**Table of gap between filled and empty levels and outward shift of the neighbours for point defects in crystals that contain aluminium**

Listed below are 6 point defects in crystals that contain aluminium with their gap between filled and empty levels and outward shift of the neighbours, calculated in Quantum ESPRESSO at the PBEsol level.

| crystal | crystal structure | defect | gap between filled and empty levels (eV) | mean outward shift of neighbours (Å) |
|---|---|---|---|---|
| Al2In2As3P | R3m | As vacancy (next to 4 In), cell of 31 atoms | 0.00 | -0.3 |
| Al2GaInN4 | P-42m | Ga vacancy, cell of 31 atoms | 0.00 | 0.3 |
| InAlSb2 | P3m1 | Sb vacancy (next to 1 Al and 3 In), cell of 35 atoms | 0.00 | -0.3 |
| Al2GaInO6 | Cm | Al vacancy (4-fold site), cell of 29 atoms | 0.04 | 0.3 |
| Ga3AlN4 | P-43m | Ga-on-Al antisite, cell of 32 atoms | 2.20 | 0.0 |
| ScAlBi2O6 | R3 | Al-on-Bi antisite (site 2 of 2), cell of 30 atoms | 2.68 | -0.3 |

In this set, the gap between filled and empty levels does not follow the outward shift of the neighbours in any clear way.